**The band gaps of crystals of three elements**

For this part of the work we calculated the band gaps of 8 crystals of three elements, using LDA as implemented in FLEUR, and the results are collected in the table below. We took the crystal structures as relaxed earlier with PBEsol. We list the mean atomic mass only for reference, since it follows from the chemical formula and not from the calculations.

```
crystal   structure  mean atomic mass (u)  band gap (eV)
InAu6Sn      P4/mmm                   177            0.0
Fe5Co4Pd     P4/mmm                    62            0.0
MnFeNi6       Fm-3m                    58            0.0
Zn3SnO4          Cm                    47            0.8
MgSiSb2       I-42d                    74            0.9
AlInP2         P3m1                    51            1.2
ScGaN2        P-4m2                    36            1.9
Al2InN3       P-3m1                    35            2.4
```

There is a general tendency for the mean atomic mass to be lower where the band gap is larger, even if not every crystal follows it. This tendency does not hold everywhere. MgSiSb2 has a larger band gap than MnFeNi6 (0.9 eV against 0.0 eV), yet its mean atomic mass of 74 u is higher than the 58 u of MnFeNi6.